**Computed volume per atom and density across crystals that contain silicon**

Each of the 20 crystals that contain silicon in the table was calculated with PBEsol in VASP, and the columns give the resulting volume per atom and density.

```
crystal,structure,volume per atom (Å³),density (g/cm³)
NaInSi,P4/nmm,24.20,3.8
Ag6SiSb,Pmm2,17.39,9.5
Ti2SiGe,C222,16.01,5.1
Ti3MoSi2,Fmm2,14.78,5.5
Pt7Si4,Imm2,14.52,15.4
TiRuSi,Pnma,14.17,6.9
CoNi2W2Si4,P3m1,13.81,8.8
CoNi2Si6,Immm,12.72,5.0
Mo2SiC,R-3m,12.67,7.6
Mg2SiSnN4,I-4,12.20,4.3
Y3Si6N11,P4bm,11.85,4.1
CoNi2Si2Ge,Pm,11.67,7.2
TiSiC,Cmmm,11.55,4.2
GeSiC2,P31m,11.52,4.5
MoSi2C3,P3m1,11.07,4.7
Mn3Ga2Co6Si,I4/mmm,11.02,8.6
VSi4C5,P3m1,10.55,3.5
Co8Si3Ge,Pm,10.46,8.3
ZrSi3O8,C222,9.98,4.2
NbSi2GeO8,Pm,9.13,5.3
```

The volume per atom ranges from 9.13 Å³ for NbSi2GeO8 to 24.20 Å³ for NaInSi. Across the table, knowing the volume per atom of a crystal says little about its density. The density of a crystal is its mean atomic mass divided by its volume per atom, converted from u/Å³ to g/cm³ by a factor of 1.6605. In volume per atom, Ti3MoSi2 and Pt7Si4 are close, at 14.78 Å³ and 14.52 Å³, yet in density they are well apart, at 5.5 g/cm³ and 15.4 g/cm³.